# The ionisation energy, band gap and electron affinity of films that contain sodium

Listed below are 7 films that contain sodium together with their ionisation energy, band gap and electron affinity, as calculated with LDA using SIESTA. The geometries had been optimized with PBEsol prior to the calculations reported here.

| crystal | crystal structure | film | ionisation energy (eV) | band gap (eV) | electron affinity (eV) |
|---|---|---|---|---|---|
| NaLiSb2Se4(010) | Cm | 14.3 Å | 4.99 | 0.35 | 4.641 |
| Na3LiS4(11-20) | P-6m2 | 10.8 Å | 4.22 | 1.00 | 3.225 |
| CsNa3O2(100) | C2/m | 6.7 Å | 2.26 | 1.11 | 1.149 |
| NaLi2H3(10-10) | P-3m1 | 7.9 Å | 3.53 | 2.32 | 1.214 |
| Na2PS3(110) | C2/m | 11.1 Å | 4.82 | 2.75 | 2.075 |
| K4NaCl5(010) | Immm | 9.2 Å | 6.25 | 5.05 | 1.202 |
| NaBH4(001) | P4_2/nmc | 11.6 Å | 6.85 | 5.90 | 0.949 |

- With 4.641 eV, the electron affinity of NaLiSb2Se4(010) is the largest in the table. That of NaBH4(001), 0.949 eV, is the smallest.
- In general, a larger band gap goes with a smaller electron affinity, although the trend is not strict.
- One counterexample is Na2PS3(110), whose band gap of 2.75 eV is larger than that of CsNa3O2(100) (1.11 eV). Its electron affinity of 2.075 eV is nevertheless larger than the 1.149 eV found for CsNa3O2(100).
- The mean electron affinity is 3.027 eV among the 3 crystals that contain lithium and 1.344 eV among the others.